In the table, 6 crystals of space group I4/mmm appear with their formation energy, elastic constant C44 and elastic constant C33. Each value was calculated with PBEsol in the unnamed plane-wave code.

```
crystal,formation energy (eV/atom),C44 (GPa),C33 (GPa)
Ni8W,-0.08,149,331.38
ThCo2Si2,-0.86,115,236.35
CuPt8,-0.04,107,355.18
GaCu2,-0.09,74,197.81
ThGeTe,-1.03,54,123.60
Ag5BrCl4,-0.41,5,80.03
```

Reading down the column, we found the highest formation energy for CuPt8 (−0.04 eV/atom) and the lowest formation energy for ThGeTe (−1.03 eV/atom). The table showed a tendency for the elastic constant C33 to be higher in crystals whose formation energy was higher. Comparing GaCu2 with ThCo2Si2 gave a counterexample. The formation energy of GaCu2, −0.09 eV/atom, was higher than that of ThCo2Si2, −0.86 eV/atom, whereas its elastic constant C33, 197.81 GPa, was lower than the 236.35 GPa found for ThCo2Si2.